For each of 10 oxygen-doped crystals, we calculated the distance to the site's neighbours and substitution energy with MACE-MPA-0, using MACE 0.3.16, and the results are collected in the table below.

| crystal | crystal structure | defect | mean distance to neighbours (Å) | substitution energy (eV) |
|---|---|---|---|---|
| KCSN | Pbcm | O-doped, cell of 32 atoms | 1.18 | -2.0 |
| InN | rock salt | O-doped, cell of 32 atoms | 2.41 | -3.3 |
| BP | zinc blende | O-doped, cell of 54 atoms | 1.90 | -0.1 |
| NbC | rock salt | O-doped, cell of 32 atoms | 2.38 | -2.5 |
| MgZrInC | P-6m2 | O-doped, cell of 32 atoms | 2.33 | -4.5 |
| Y2Sc2AlN5 | R3m | O-doped, cell of 30 atoms | 2.41 | -3.5 |
| Ge3N4 | P6_3/m | O-doped, cell of 28 atoms | 1.93 | -1.8 |
| SiGe5N8 | Cc | O-doped, cell of 28 atoms | 1.93 | -2.1 |
| Sc2InN3 | Immm | O-doped, cell of 30 atoms | 2.34 | -3.1 |
| Ti4CN | I-4m2 | O-doped, cell of 30 atoms | 2.11 | -1.6 |

In distance to the site's neighbours, O-doped BP and O-doped SiGe5N8 hardly differ (1.90 Å and 1.93 Å). In substitution energy, on the other hand, they are clearly different (-0.1 eV and -2.1 eV). The substitution energy runs against the distance to the site's neighbours here. In most pairs of crystals, the one with the larger distance to the site's neighbours has the lower substitution energy. One exception is worth pointing out: O-doped InN has a larger distance to the site's neighbours than O-doped MgZrInC (2.41 Å against 2.33 Å), but its substitution energy is higher, -3.3 eV compared with -4.5 eV. Another exception is found with O-doped Ti4CN and O-doped KCSN. O-doped Ti4CN has the larger distance to the site's neighbours of the two (2.11 Å against 1.18 Å), yet its substitution energy is higher than that of O-doped KCSN (-1.6 eV against -2.0 eV). Averaged over the 3 crystals that contain indium, the distance to the site's neighbours is 2.36 Å. For the remaining crystals the average is 1.98 Å.

The defect energies in this report are for neutral defects, with atoms exchanged with the pure elements.